Calculations with RPBE in SIESTA gave the band gap and formation energy of 17 crystals that contain oxygen shown in the table.

\begin{tabular}{lrrr}
\hline
crystal & structure & band gap (eV) & formation energy (eV/atom) \\
\hline
Mg3ZnO4 & C2/c & 3.0 & -2.3023 \\
La2AlBiO6 & P-6m2 & 2.5 & -2.5522 \\
Au2O3 & Fdd2 & 0.7 & 0.1268 \\
ZrTiO4 & Pmc2\_1 & 2.6 & -3.0967 \\
TiO2 & P4\_2/mnm & 1.8 & -2.9376 \\
TiGe3O8 & Cmmm & 0.2 & -1.2928 \\
Ti2GeO6 & C2 & 3.6 & -2.4422 \\
Ba2I2O & Cmmm & 2.9 & -2.1843 \\
TiSiO4 & F-43m & 3.9 & -2.7272 \\
Sr2TiNbO6 & P4/mmm & 0.0 & -3.0446 \\
LiNiClO6 & P312 & 1.0 & -0.0772 \\
HfNbO4 & P-4m2 & 0.0 & -2.7512 \\
ZrSiO4 & Pmc2\_1 & 3.0 & -2.6756 \\
KNaNbSbO6 & F-43m & 1.6 & -1.8504 \\
TaVO4 & P2\_1/c & 0.0 & -2.6058 \\
SrTi2PbO6 & P4/mmm & 1.8 & -2.6705 \\
ZnCdO2 & P3m1 & 0.2 & -1.2564 \\
\hline
\end{tabular}

Of all entries, Au2O3 has the highest formation energy, at 0.1268 eV/atom, and ZrTiO4 the lowest, at -3.0967 eV/atom. In this table, band gap does not follow formation energy in any clear way. Band gaps calculated with RPBE are usually smaller than measured ones.